## Electron affinity and band gap for a set of films with (100) faces that contain tellurium

Calculations with WC, performed in GPAW, provide the electron affinity and band gap of the 6 films with (100) faces that contain tellurium gathered in the following table. All calculations start from crystal structures that were first relaxed with r2SCAN.

```
crystal         crystal structure    film  electron affinity (eV)  band gap (eV)
MgZn2Te3(100)                Imm2   6.5 Å                    3.53          1.860
MgHg2Te3(100)               I-4m2   4.6 Å                    3.63          1.627
Zn4TeSe2S(100)              I-42m   5.7 Å                    3.73          2.048
Cd2TeSe(100)               P4/nmm   8.3 Å                    3.88          0.981
Cd3TeSeS(100)                Imm2   6.5 Å                    4.17          1.206
Pb4Te3S(100)                 C2/m  21.8 Å                    4.39          0.711
```

On the whole, the electron affinity is smaller where the band gap is larger, although the trend is not strict. An example of an exception is provided by Zn4TeSe2S(100) and MgZn2Te3(100). The band gap is larger for Zn4TeSe2S(100) (2.048 eV) than for MgZn2Te3(100) (1.860 eV), but the electron affinity is larger for Zn4TeSe2S(100), at 3.73 eV against 3.53 eV. In terms of band gap, the table spans from Pb4Te3S(100), at 0.711 eV, up to Zn4TeSe2S(100), at 2.048 eV.